Below are the surface energy, work function, mean nearest-neighbour distance and density of states near the Fermi level of 9 films with (001) faces that contain tungsten. All values were calculated with PBE using GPAW.

| crystal | crystal structure | film | surface energy (J/m²) | work function (eV) | mean nearest-neighbour distance (Å) | DOS within 0.2 eV of the Fermi level (states/eV per atom) |
|---|---|---|---|---|---|---|
| W3Mo4(001) | C2/m | 10.5 Å | 3.2 | 3.8 | 2.63 | 0.866 |
| WMo6(001) | C2/m | 15.7 Å | 3.1 | 3.8 | 2.65 | 0.793 |
| NbW2(001) | I4/mmm | 14.5 Å | 4.3 | 4.1 | 2.72 | 1.181 |
| W(001) | bcc | 19.1 Å | 4.0 | 4.1 | 2.72 | 0.714 |
| V2WGe6(001) | C222 | 19.9 Å | 1.3 | 4.4 | 2.56 | 0.716 |
| WSi2(001) | I4/mmm | 15.6 Å | 2.5 | 4.5 | 2.59 | 0.392 |
| NbWMo(001) | Cmcm | 6.8 Å | 2.9 | 4.6 | 2.71 | 1.150 |
| WSiGe(001) | C2/m | 18.3 Å | 1.3 | 4.8 | 2.62 | 0.374 |
| IrW(001) | Pmma | 9.7 Å | 2.5 | 5.1 | 2.71 | 0.857 |

Where the surface energy is higher, the mean nearest-neighbour distance is usually larger too. W3Mo4(001) and IrW(001) go against this. The surface energy of W3Mo4(001) is higher (3.2 J/m² versus 2.5 J/m²), but its mean nearest-neighbour distance, 2.63 Å, is smaller than the 2.71 Å of IrW(001).